For 10 films with (110) faces that contain oxygen, the table gives the band gap and surface energy as PBEsol calculations in VASP yield them.

| crystal | crystal structure | film | band gap (eV) | surface energy (J/m²) |
|---|---|---|---|---|
| CuAgO4(110) | Imma | 4.1 Å | 0.00 | 0.23 |
| Mg2ZnCdO4(110) | P4mm | 4.4 Å | 1.48 | 0.74 |
| TiO2(110) | Pbcn | 7.0 Å | 2.89 | 0.89 |
| MgVO3(110) | Cmcm | 18.6 Å | 0.43 | 1.20 |
| CuPtO2(110) | Pmna | 8.2 Å | 0.00 | 1.38 |
| NbBO4(110) | I4_1/amd | 6.6 Å | 2.76 | 1.48 |
| Sr2InPO6(110) | Fm-3m | 8.2 Å | 0.16 | 1.66 |
| ZrO2(110) | I4_1/amd | 7.1 Å | 3.25 | 1.69 |
| RuO2(110) | I4_1/amd | 4.0 Å | 0.00 | 1.79 |
| MgO(110) | rock salt | 4.5 Å | 1.30 | 2.48 |

Sr2InPO6(110) and ZrO2(110) have nearly the same surface energy, 1.66 J/m² and 1.69 J/m², but their band gap differs clearly: 0.16 eV against 3.25 eV. We find no clear connection between the surface energy and the band gap among these crystals.